# Calculated density, formation energy and mean nearest-neighbour distance of crystals of three elements

My calculations with PBE in the unnamed code gave the density, formation energy and mean nearest-neighbour distance of the 11 crystals of three elements shown in the table.

```
crystal    structure  density (g/cm³)  formation energy (eV/atom)  mean nearest-neighbour distance (Å)
TiTaMo2         C2/m            10.61                     -0.0748                                 2.72
ZrW3O8            P1             9.88                     -1.9827                                 2.04
Zn3Ga2Ag3       Pmm2             8.17                     -0.0138                                 2.77
Ti2NiRu       P4/mmm             7.50                     -0.5438                                 2.63
SnPbSe2         R-3m             6.94                     -0.4993                                 3.05
Ni6Si5Ge          Pm             6.52                     -0.4030                                 2.35
ZrTi3O8         P2/m             4.47                     -3.0771                                 1.99
VFeO4          I-4m2             4.26                     -1.7814                                 1.89
MgZnO2        Pmn2_1             4.12                     -2.0247                                 1.99
LaPr3Mg8       P-4m2             3.75                     -0.1149                                 3.26
GaPO4         P3_121             3.35                     -2.0955                                 1.60
```

Of all the crystals in the table, LaPr3Mg8 has the largest mean nearest-neighbour distance (3.26 Å) and GaPO4 the smallest (1.60 Å). As far as I can see, the mean nearest-neighbour distance tends to be larger where the formation energy is higher, with some exceptions. An example that breaks the pattern is TiTaMo2 compared with SnPbSe2. Its formation energy (-0.0748 eV/atom) is higher than that of SnPbSe2 (-0.4993 eV/atom), and still its mean nearest-neighbour distance (2.72 Å) is smaller than the 3.05 Å of SnPbSe2. The comparison of Zn3Ga2Ag3 with LaPr3Mg8 breaks the tendency too: Zn3Ga2Ag3 has a higher formation energy, -0.0138 eV/atom rather than -0.1149 eV/atom, but a mean nearest-neighbour distance that is smaller, 2.77 Å rather than 3.26 Å.